Listed are 15 point defects in crystals that contain oxygen together with their gap between filled and empty levels, substitution energy and change in volume per atom. The numbers come from calculations with r2SCAN, run in the unnamed code.

```
crystal     crystal structure                      defect  gap between filled and empty levels (eV)  substitution energy (eV)  change in volume (%)
ThSiO4               I4_1/amd   Y-doped, cell of 48 atoms                                      0.00                     3.690                 -0.93
BaHfSO2                  P4mm  Fe-doped, cell of 40 atoms                                      0.67                     7.621                 -1.43
ZnAl2O4                spinel  As-doped, cell of 28 atoms                                      1.06                     5.393                  3.57
La2MgMnO6                 R-3  Cu-doped, cell of 40 atoms                                      0.00                     4.998                 -0.03
LuAsO4               I4_1/amd  Ge-doped, cell of 48 atoms                                      0.03                     1.544                  0.41
TiO2                     Pnma  Se-doped, cell of 24 atoms                                      1.70                     4.906                  8.09
ZnAlGaO4                 Imma  Li-doped, cell of 28 atoms                                      0.00                     1.478                 -0.56
Mg2Zn3CdO6                 Cm  La-doped, cell of 36 atoms                                      0.00                    -0.159                  4.44
Al2O3                    Pbcn  Zr-doped, cell of 40 atoms                                      0.92                     2.113                  3.20
Cu2GeO4              I4_1/amd   S-doped, cell of 28 atoms                                      0.49                     2.712                  6.18
BaTiO3                   P4mm  Ge-doped, cell of 30 atoms                                      0.62                     9.409                 10.86
Ba2In2O5                 Ima2  Ga-doped, cell of 36 atoms                                      1.47                    -0.142                 -1.91
WO3                    P4/nmm   Y-doped, cell of 32 atoms                                      0.00                     3.715                  5.91
InGaZnO4                  R3m  Cd-doped, cell of 28 atoms                                      0.00                     4.063                  2.97
KNbO3                    P4mm  Rb-doped, cell of 40 atoms                                      2.00                     0.418                  0.69
```

Within this table, the change in volume per atom and the gap between filled and empty levels look unrelated.

These are neutral defects. Any atom added or removed is taken from or given to the pure element.